This table collects calculated surface energy, mean nearest-neighbour distance and work function for 8 films that contain palladium, obtained with r2SCAN as implemented in GPAW.

\begin{tabular}{lrrrrr}
\hline
crystal & crystal structure & film & surface energy (J/m²) & mean nearest-neighbour distance (Å) & work function (eV) \\
\hline
PdRuGe2(010) & Pmn2\_1 & 5.8 Å & 2.03 & 2.46 & 4.85 \\
Al2Pd(311) & antifluorite & 5.3 Å & 1.66 & 2.48 & 4.48 \\
Pd4Se(001) & P-42\_1c & 11.3 Å & 1.24 & 2.46 & 4.73 \\
PdPtAs4(001) & P2\_1/c & 9.0 Å & 1.05 & 2.44 & 5.13 \\
CaPd2Ge2(100) & I4/mmm & 4.3 Å & 1.04 & 2.55 & 4.06 \\
PdGe(010) & Pnma & 3.6 Å & 1.00 & 2.51 & 4.92 \\
CaPd2As2(100) & I4/mmm & 4.3 Å & 0.79 & 2.52 & 4.18 \\
In2Pd(010) & I4/mmm & 5.5 Å & 0.74 & 2.86 & 4.27 \\
\hline
\end{tabular}

Of all entries, In2Pd(010) has the largest mean nearest-neighbour distance (2.86 Å) and PdPtAs4(001) the smallest (2.44 Å). There is a tendency for the mean nearest-neighbour distance to be smaller where the work function is larger. For PdGe(010) and Pd4Se(001), the tendency is reversed. Although PdGe(010) has the larger work function (4.92 eV against 4.73 eV), its mean nearest-neighbour distance of 2.51 Å is larger than that of Pd4Se(001), 2.46 Å.